**Gap between filled and empty levels and maximum shift of a host atom for a set of point defects in crystals that contain oxygen**

For 11 point defects in crystals that contain oxygen, the gap between filled and empty levels and maximum shift of a host atom were calculated with r2SCAN, using VASP, and the results are collected in the following table.

| crystal | crystal structure | defect | gap between filled and empty levels (eV) | max. shift of a host atom (Å) |
|---|---|---|---|---|
| MgCr2O4 | spinel | Cr-on-Mg antisite, cell of 28 atoms | 0.00 | 0.0 |
| GeSnO4 | Cmmm | H interstitial, cell of 25 atoms | 0.00 | 0.2 |
| K4Br2O | I4/mmm | K interstitial, cell of 36 atoms | 0.00 | 0.7 |
| ScAl2GaO6 | R3 | H interstitial, cell of 41 atoms | 0.00 | 0.4 |
| HfO2 | Pca2_1 | Li interstitial, cell of 25 atoms | 0.00 | 0.2 |
| Zr2HfTiO8 | I-42m | Hf interstitial, cell of 25 atoms | 0.25 | 0.4 |
| AlGaO3 | R32 | Ga vacancy, cell of 39 atoms | 0.31 | 0.4 |
| Lu2TaNbO8 | P2 | Lu vacancy (site 1 of 2), cell of 23 atoms | 0.58 | 0.3 |
| Fe2Se3O9 | P6_3/m | Fe-on-Se antisite, cell of 28 atoms | 0.83 | 0.1 |
| Na2Zn2O3 | P2_1/c | O vacancy (6-fold site), cell of 27 atoms | 2.07 | 0.6 |
| MgZnO2 | R-3m | Zn-on-Mg antisite, cell of 28 atoms | 2.98 | 0.0 |

When the maximum shift of a host atom is compared with the gap between filled and empty levels, no consistent pattern is found for these crystals.